### Table of volume per atom, density and formation energy for a set of crystals that contain gallium

Calculations with PBEsol in the unnamed code have now been completed for 8 crystals that contain gallium, and the table presents the resulting volume per atom, density and formation energy.

```
crystal       structure  volume per atom (Å³)  density (g/cm³)  formation energy (eV/atom)
Ga4In8Sb10PN       P3m1                 30.12              5.7                      0.0075
Ta4GaTe4Se4       F-43m                 24.48              8.5                     -0.5937
GaAuSe2           I-42d                 24.16              7.3                     -0.2903
AgGaS2            I-42d                 20.96              4.8                     -0.5313
Ga5AsP4             R3m                 20.59              4.4                     -0.3842
Ga2FeS4           P-42m                 20.12              3.8                     -0.5666
NaLiGa8            C2/m                 19.00              5.1                     -0.1415
Sc5GaN6           P-62m                 12.78              4.1                     -1.6353
```

On the whole, volume per atom and density move in the same direction across the table, although individual crystals depart from this. This does not hold for Ga5AsP4 and NaLiGa8. The volume per atom is 20.59 Å³ for Ga5AsP4 and 19.00 Å³ for NaLiGa8, while the density is 4.4 g/cm³ and 5.1 g/cm³, so the density of Ga5AsP4 is lower. The density is given by the mean atomic mass divided by the volume per atom. With mass in u and volume in Å³, this is converted to g/cm³ by a factor of 1.6605. The values of volume per atom are bounded by those of Ga4In8Sb10PN and Sc5GaN6, at 30.12 Å³ and 12.78 Å³ respectively.